We calculated the minimum optical phonon frequency and density of 18 crystals of space group P-4m2 with MACE-MPA-0 in MACE 0.3.16, and the table collects the results.

```
crystal,min. optical phonon at Γ (cm⁻¹),density (g/cm³)
TaSi3Ge4,45,5.2
CeIn3Hg2Rh,45,9.7
MnCo4Ni3,139,8.7
Co3Ni3PtW,99,12.7
In3AgSe2N2,26,6.1
Ga2SbAs,64,5.2
Al2CuPtRu2,-105,8.5
Al3BP2N2,157,2.9
LiTlSnSb2,33,5.3
HfTiTe4,-44,7.0
ZnCuO2,91,5.5
Zr2GeSnO8,-122,6.1
Y2AlInN4,96,5.2
Ca3Zr3In2C2,-184,5.0
HfNbSi2O8,-167,6.2
HfSiO4,99,7.0
LuTaO4,-123,10.4
Nb2Co8CuMo,65,9.2
```

Sorting the crystals by minimum optical phonon frequency gives no clear pattern in their density. When a phonon frequency is listed as negative, the frequency is in fact imaginary. This indicates that the structure, in this form, is not stable.